Using SevenNet at the SevenNet-0 level, we obtained the formation energy, longitudinal speed of sound, mean nearest-neighbour distance and elastic constant C44 of 16 crystals that contain aluminium, as listed below.

\begin{tabular}{lrrrr}
\hline
crystal & formation energy (eV/atom) & longitudinal speed of sound (km/s) & mean nearest-neighbour distance (Å) & C44 (GPa) \\
\hline
Sc3Al2InN6 (P3m1) & -1.24 & 7.464 & 2.0100 & 53.4 \\
YScAl2In2N6 (P3m1) & -0.80 & 6.759 & 2.2276 & 80.0 \\
LaAlO3 (R-3c) & -3.34 & 6.299 & 2.0362 & 85.3 \\
Al2WMo5 (P-4m2) & -0.25 & 6.195 & 2.5588 & 73.9 \\
AlNi6Ru (P4/mmm) & -0.20 & 6.007 & 2.5173 & 103.2 \\
AlRu2Mo (P4/mmm) & -0.43 & 5.763 & 2.6471 & 32.3 \\
TiAlCu (half-Heusler) & -0.19 & 5.653 & 2.5158 & 29.3 \\
Al4Ni2IrRu (R-3m) & -0.79 & 5.585 & 2.5395 & 35.1 \\
TaMnAlCo (F-43m) & -0.43 & 5.183 & 2.5881 & 75.3 \\
TaAlCoIr (P4mm) & -0.64 & 5.018 & 2.5359 & 56.0 \\
AlInAsP (P3m1) & -0.37 & 4.924 & 2.4940 & 24.1 \\
TiAl2Ir (I-4m2) & -0.77 & 4.834 & 2.7567 & 21.4 \\
Al2CuIr (P4/mmm) & -0.64 & 4.755 & 2.6153 & 39.8 \\
Al4CuIr (I422) & -0.52 & 4.353 & 2.5825 & 8.4 \\
AlGaCdSe4 (I-4) & -0.73 & 3.247 & 2.4714 & 22.4 \\
AlInAu (half-Heusler) & -0.29 & 3.209 & 2.7676 & 8.4 \\
\hline
\end{tabular}

Among the crystals listed, the highest longitudinal speed of sound is found for Sc3Al2InN6, at 7.464 km/s, while AlInAu has the lowest, at 3.209 km/s. Across the table, elastic constant C44 and longitudinal speed of sound broadly rise together. Exceptions do occur. AlNi6Ru has a higher elastic constant C44 than Sc3Al2InN6 (103.2 GPa against 53.4 GPa), yet its longitudinal speed of sound is lower (6.007 km/s against 7.464 km/s).